# Work function and density of states near the Fermi level of films that contain niobium

The table lists the work function and density of states near the Fermi level of 10 films that contain niobium, calculated with WC in SIESTA 5.4.2. Structural relaxation was done separately, with PBE.

```
crystal         crystal structure    film  work function (eV)  DOS within 0.2 eV of the Fermi level (states/eV per atom)
NbWMo2(010)                  Cmm2   4.5 Å                 4.3                                                       0.95
NbGa3(100)                 I4/mmm   5.7 Å                 4.3                                                       0.74
TiNbO4(010)                  Cmmm   6.8 Å                 4.3                                                       0.69
Ta2Nb3N5(010)                Amm2  22.2 Å                 4.2                                                       0.26
NbNiSi(110)          half-Heusler   4.0 Å                 4.2                                                       1.17
ZrNbSiB(11-20)                R3m   5.1 Å                 3.7                                                       0.67
HfNbO4(001)                I4_1/a   7.8 Å                 3.7                                                       0.84
TaNbN2(100)                  Imm2   4.4 Å                 3.7                                                       0.90
TaNbWC3(010)                 Imm2   4.4 Å                 3.5                                                       0.50
NbMo2(100)                   Fmmm   8.0 Å                 3.5                                                       1.06
```

NbNiSi(110) has the highest density of states near the Fermi level in the table, 1.17 states/eV per atom, and Ta2Nb3N5(010) the lowest, 0.26 states/eV per atom. In this table, density of states near the Fermi level and work function show no clear relation. Average density of states near the Fermi level of the 3 crystals that contain tantalum: 0.55 states/eV per atom. Of the others: 0.87 states/eV per atom.